**Calculated band gap and mean nearest-neighbour distance of crystals that contain arsenic**

The table lists the band gap and mean nearest-neighbour distance of 11 crystals that contain arsenic, calculated with PBE+D3 in SIESTA. The mean atomic mass is not a result of the calculations. It follows from the chemical formula.

| crystal | band gap (eV) | mean nearest-neighbour distance (Å) | mean atomic mass (u) |
|---|---|---|---|
| Mg2AsCl (R3m) | 0.000 | 2.5535 | 39.75 |
| Ga3InSb3As (Amm2) | 0.000 | 2.6506 | 95.52 |
| GaIn2As3 (I-4m2) | 0.000 | 2.5920 | 87.35 |
| AlGa3In2As6 (P31m) | 0.000 | 2.5093 | 76.28 |
| In4As3P (P-43m) | 0.000 | 2.6209 | 89.38 |
| In6Sb2As3P (P31m) | 0.000 | 2.6648 | 99.02 |
| ZnGeAsP (I2_12_12_1) | 0.627 | 2.4014 | 60.98 |
| GaAlAs2 (P3m1) | 0.721 | 2.4819 | 61.64 |
| Al2Ga2As3P (Amm2) | 1.038 | 2.4402 | 56.14 |
| Al3InAs4 (P-43m) | 1.344 | 2.5087 | 61.93 |
| CaAs2O6 (P-31m) | 2.872 | 1.9443 | 31.77 |

In6Sb2As3P has the largest mean nearest-neighbour distance in the table, 2.6648 Å. The smallest value, 1.9443 Å, belongs to CaAs2O6. Where the mean atomic mass is higher, the mean nearest-neighbour distance is mostly larger too. GaAlAs2 departs from this tendency: its mean atomic mass is higher than that of Mg2AsCl (61.64 u against 39.75 u), yet its mean nearest-neighbour distance is smaller (2.4819 Å against 2.5535 Å).